For 6 point defects in crystals that contain yttrium, the maximum atomic spin moment and gap between filled and empty levels were calculated with PBE0@PBE. The calculations were performed with GPAW, and the results are collected in the table. The structures used here were obtained from a previous relaxation with r2SCAN.

```
crystal,crystal structure,defect,max. spin moment of an atom (μB),gap between filled and empty levels (eV)
YNbO4,P2/c,"Y vacancy, cell of 23 atoms",0.32,2.378
LuYTa2O8,C2,6.25% F,0.57,2.110
YTaSi2O8,I-4,"Si vacancy (site 1 of 2), cell of 23 atoms",0.43,2.023
YAlO3,R32,"Hf-doped, cell of 40 atoms",0.37,1.937
YAlGa4N6,Cm,"Ga vacancy (site 2 of 2), cell of 35 atoms",0.25,1.887
LaY2AlO6,R3,16.7% N,0.25,2.905
```

The gap between filled and empty levels does not follow the maximum atomic spin moment in any clear way for these crystals.